### Exercise: substitution energy, density of states near the Fermi level, distance to the site's neighbours and change in volume per atom for a set of tin-doped crystals

We calculated the substitution energy, density of states near the Fermi level, distance to the site's neighbours and change in volume per atom for 13 tin-doped crystals with r2SCAN in the unnamed plane-wave code. The results are given in the table.

| crystal | crystal structure | defect | substitution energy (eV) | DOS within 0.4 eV of the Fermi level (states/eV per atom) | mean distance to neighbours (Å) | change in volume (%) |
|---|---|---|---|---|---|---|
| Zr2Ti3N5 | R-3m | Sn-doped, cell of 40 atoms | 6.656 | 0.40 | 2.1780 | 1.7 |
| ZrTi4N5 | C2/m | Sn-doped, cell of 30 atoms | 6.567 | 0.39 | 2.1695 | 2.2 |
| WMo3N4 | Cm | Sn-doped, cell of 32 atoms | 4.150 | 0.35 | 2.2987 | 1.7 |
| Hf4CN2 | I-4m2 | Sn-doped, cell of 35 atoms | 3.876 | 0.40 | 2.4610 | 1.0 |
| AlPt2 | Pnma | Sn-doped, cell of 24 atoms | 1.826 | 0.34 | 2.7551 | 2.3 |
| NiSi | P2_13 | Sn-doped, cell of 32 atoms | 1.648 | 0.34 | 2.5515 | 2.9 |
| Al2CoAg | P4/mmm | Sn-doped, cell of 32 atoms | 1.497 | 0.23 | 2.5807 | 2.0 |
| MgAlAu2 | P6_3/mmc | Sn-doped, cell of 32 atoms | 1.008 | 0.21 | 2.7681 | 1.6 |
| Nb2AlC | P6_3/mmc | Sn-doped, cell of 32 atoms | 0.410 | 0.35 | 3.0147 | 1.0 |
| Zr3AlIn2 | P4/mmm | Sn-doped, cell of 24 atoms | 0.022 | 0.60 | 3.0515 | 1.1 |
| Ti3In | P6_3/mmc | Sn-doped, cell of 24 atoms | -0.643 | 1.06 | 2.9360 | -0.2 |
| Cu3SbSe4 | I-42m | Sn-doped, cell of 32 atoms | -0.978 | 0.35 | 2.5791 | -0.4 |
| CuPd | CsCl type | Sn-doped, cell of 32 atoms | -1.834 | 0.52 | 2.6370 | 1.8 |

The distance to the site's neighbours was largest for Sn-doped Zr3AlIn2 and smallest for Sn-doped ZrTi4N5, with values of 3.0515 Å and 2.1695 Å. As a rule, though not without exceptions, the crystals with the higher substitution energy were those with the smaller distance to the site's neighbours. For Sn-doped MgAlAu2 compared with Sn-doped Cu3SbSe4, the tendency was reversed. The substitution energy was 1.008 eV against -0.978 eV, while the distance to the site's neighbours was 2.7681 Å against 2.5791 Å, so Sn-doped MgAlAu2 had the higher substitution energy and still the larger distance to the site's neighbours. Likewise, Sn-doped Nb2AlC did not follow the pattern. Its substitution energy was 0.410 eV, higher than the -1.834 eV of Sn-doped CuPd, while its distance to the site's neighbours was 3.0147 Å and thus larger than the 2.6370 Å found for Sn-doped CuPd. For the 4 entries that contain nitrogen, the mean distance to the site's neighbours came to 2.2768 Å, whereas the other entries gave 2.7637 Å. The defects were neutral, and their energies were for atoms exchanged with the pure elements.